**Comparing films that contain zinc by surface energy and mean nearest-neighbour distance**

Here we look at 10 films that contain zinc. For each one, the table gives the surface energy and mean nearest-neighbour distance as calculated with PET-OMat-S+D3(BJ) using UPET.

| crystal | crystal structure | film | surface energy (J/m²) | mean nearest-neighbour distance (Å) |
|---|---|---|---|---|
| ZnCd3Te2Se2(11-20) | P3m1 | 11.1 Å | 0.280 | 2.62 |
| ZnCl2(100) | Pna2_1 | 9.6 Å | 0.382 | 2.22 |
| ZnHg4Te5(11-20) | R3m | 6.8 Å | 0.299 | 2.75 |
| ZnO(10-10) | wurtzite | 5.6 Å | 1.091 | 1.89 |
| MgZnCd3Te5(11-20) | R3m | 9.0 Å | 0.375 | 2.73 |
| Zn5Te3S2(11-20) | R3m | 8.2 Å | 0.387 | 2.42 |
| ZnCd2S3(100) | C2 | 12.0 Å | 0.591 | 2.38 |
| ZnCd2SeS2(100) | Imm2 | 4.1 Å | 0.464 | 2.37 |
| ZnGeP2(110) | I-42d | 7.8 Å | 1.030 | 2.31 |
| ZnTe(110) | zinc blende | 13.1 Å | 0.455 | 2.61 |

- As a general pattern, the mean nearest-neighbour distance tends to be smaller where the surface energy is higher. Some crystals may not follow it.
- Looking closely, ZnCd2S3(100) and ZnCl2(100) do not fit the pattern. The surface energy is 0.591 J/m² for ZnCd2S3(100) and 0.382 J/m² for ZnCl2(100), while the mean nearest-neighbour distance is 2.38 Å for ZnCd2S3(100) and 2.22 Å for ZnCl2(100), so the mean nearest-neighbour distance of ZnCd2S3(100) is larger.
- Here is another way to group the data. Taking only the 5 crystals that contain tellurium, the mean surface energy is 0.359 J/m². All the others give 0.712 J/m².
- Compare ZnCl2(100) and MgZnCd3Te5(11-20): their surface energy is nearly the same (0.382 J/m² and 0.375 J/m²), but their mean nearest-neighbour distance differs clearly (2.22 Å and 2.73 Å).
- A quick scan shows that the surface energy ranges from 0.280 J/m² for ZnCd3Te2Se2(11-20) up to 1.091 J/m² for ZnO(10-10).